The table lists the shear modulus and bulk modulus of 16 crystals of space group P1, calculated with SevenNet-0 in SevenNet.

\begin{tabular}{lrr}
\hline
crystal & shear modulus (GPa) & bulk modulus (GPa) \\
\hline
Al5In3O12 & 87 & 176.29 \\
Al3GaIn2N6 & 87 & 171.43 \\
AlGa3In2N6 & 78 & 162.81 \\
Mg4Si2GeSnN8 & 77 & 149.53 \\
Y2Al2GaInN6 & 55 & 142.53 \\
ScAlGa4In2O12 & 58 & 139.31 \\
YScSiGeO7 & 51 & 129.18 \\
MgSi2Ge2Sn3N8 & 45 & 92.82 \\
TiSiGe2N4O2 & 49 & 88.62 \\
NaLiCuW2O8 & 32 & 67.73 \\
ZrHf2Si3O12 & 25 & 48.18 \\
Cd4TeSeS2 & 12 & 41.76 \\
Li4Mg2Sn2SeS7 & 14 & 32.35 \\
LiCuAgTeS3I & 6 & 26.90 \\
Si2GeSn3Se12 & 8 & 18.08 \\
Cs4Ga3BSe12 & 2 & 9.67 \\
\hline
\end{tabular}

Most crystals with a higher bulk modulus also show a higher shear modulus, although the pattern is not strict. Y2Al2GaInN6 has a higher bulk modulus than ScAlGa4In2O12 (142.53 GPa against 139.31 GPa), yet its shear modulus is lower: 55 GPa against 58 GPa. Of all entries, Al5In3O12 has the highest bulk modulus, 176.29 GPa, and Cs4Ga3BSe12 the lowest, 9.67 GPa.